Calculated minimum direct gaps of crystals of four elements

We begin with a table of 9 crystals of four elements and their minimum direct gaps. The values come from calculations with PBE0+D3(BJ), carried out in the unnamed plane-wave code. Before these calculations, the structures had been relaxed with another method, PBE. The column with the mean atomic mass is not calculated. Its values follow from the formula of each crystal.

```
crystal           mean atomic mass (u)  minimum direct gap (eV)
SrCaHf2O6 (Pmm2)                    58                    6.471
Sc2Ga3InN6 (Cm)                     41                    3.049
Sc2AlGa3N6 (Cm)                     34                    3.818
SrCaTi2O6 (Pmm2)                    32                    4.697
Y2ScInN4 (I-4m2)                    49                    2.563
YSc2Ga3N6 (Cm)                      39                    2.677
SrCaZr2O6 (Pmm2)                    41                    5.974
Zn2Al3InO8 (Cm)                     32                    4.579
SrCaSn2O6 (Pmm2)                    46                    4.193
```

If we compare the minimum direct gap with the mean atomic mass, no clear pattern appears in this set of crystals.